**Calculated band gap and mean nearest-neighbour distance of films that contain fluorine**

This table covers 7 films that contain fluorine. The columns give band gap and mean nearest-neighbour distance, calculated with PBE in VASP 6.6.1.

| crystal | crystal structure | film | band gap (eV) | mean nearest-neighbour distance (Å) |
|---|---|---|---|---|
| NaInF4(11-20) | R-3m | 5.8 Å | 4.4 | 2.1190 |
| VNiF(11-20) | R3m | 6.6 Å | 0.0 | 2.1296 |
| BaCuSbF(100) | P4/nmm | 9.0 Å | 0.0 | 2.6010 |
| CaF2(010) | Pmc2_1 | 12.5 Å | 5.7 | 2.2644 |
| BaSrF4(11-20) | R-3m | 8.6 Å | 5.5 | 2.5092 |
| Mg3Br4F2(100) | I4/mmm | 7.8 Å | 3.9 | 2.2767 |
| LiAgF2(110) | Pmn2_1 | 8.5 Å | 1.8 | 1.9280 |

The band gap and the mean nearest-neighbour distance show no clear relation in this table.